Films with (001) faces, mean nearest-neighbour distance and surface energy

Here are calculated mean nearest-neighbour distance and surface energy for 7 films with (001) faces. The calculations were done with MACE-MPA-0 in MACE.

```
crystal       crystal structure    film  mean nearest-neighbour distance (Å)  surface energy (J/m²)
YBi(001)              rock salt   6.3 Å                                 3.21                  0.481
CsI3(001)                  Pnma  10.5 Å                                 3.16                  0.074
Pt(001)                     fcc   5.9 Å                                 2.77                  1.941
CuAuSn2(001)               Pnnm   4.4 Å                                 2.68                  0.601
MgHf2O5(001)               Cmcm  10.4 Å                                 1.98                  1.626
ZrB12(001)                Fm-3m  11.1 Å                                 1.74                  3.092
SiO2(001)              P4_12_12   8.8 Å                                 1.60                  1.901
```

I see a general tendency for a larger mean nearest-neighbour distance to go with a lower surface energy. Pt(001) does not fit the trend. Compared with MgHf2O5(001), its mean nearest-neighbour distance is larger (2.77 Å against 1.98 Å), while its surface energy is higher (1.941 J/m² against 1.626 J/m²). Of all entries, ZrB12(001) has the highest surface energy, at 3.092 J/m², and CsI3(001) has the lowest, at 0.074 J/m².